The table lists band gaps for 12 crystals of space group P2_1/m, calculated at the HSE06 level with VASP. Structures used here come from an earlier relaxation with PBE. The mean atomic mass is not a calculated result but follows from the formula.

| crystal | band gap (eV) | mean atomic mass (u) |
|---|---|---|
| KPH2 | 3.04 | 18 |
| Si2GeN4 | 4.93 | 26 |
| Ge2SiN4 | 4.21 | 33 |
| LaBO3 | 6.26 | 40 |
| Al2AsP | 0.96 | 40 |
| LiSbS2 | 0.55 | 48 |
| HfTiO4 | 4.86 | 48 |
| GeSn2N4 | 1.65 | 52 |
| LaSbO3 | 3.03 | 62 |
| Hf2GeN4 | 2.52 | 69 |
| LiSbSe2 | 0.21 | 72 |
| Si2GeSb4 | 0.00 | 88 |

The band gap ranges from 0.00 eV for Si2GeSb4 to 6.26 eV for LaBO3. As a rule, though not strictly, the band gap falls as the mean atomic mass rises in this table.

The tendency does not hold for LaBO3 and KPH2. With a higher mean atomic mass (40 u against 18 u), LaBO3 still has a larger band gap (6.26 eV against 3.04 eV). Averaged over the 3 crystals that contain oxygen, the band gap is 4.72 eV, compared with 2.01 eV for the rest.